Listed below are the density and shear modulus of 10 crystals that contain gallium, as calculated with GFN1-xTB using tblite 0.8.0.

```
crystal             density (g/cm³)  shear modulus (GPa)
AlGa5As3P3 (Pm)               4.191                31.51
Al6GaBAs8 (P3m1)              4.189                28.01
Ga2In2AsP3 (Cmm2)             4.604                28.11
AlGa4InAs5P (Cm)              4.855                28.01
Ga4InAs4P (I-4)               5.038                29.06
AlGa3TlAs5 (R3m)              5.326                22.62
Al2Ga2SbP3 (Amm2)             3.702                33.41
ScAlGa6In4N12 (Cm)            5.603                37.99
Al2Ga3In3P8 (C2)              3.812                33.84
Ga5SbAs3P (Cm)                4.903                29.66
```

The shear modulus does not follow the density in any clear way for these crystals. The highest density in the table is found for ScAlGa6In4N12, at 5.603 g/cm³, and the lowest for Al2Ga2SbP3, at 3.702 g/cm³.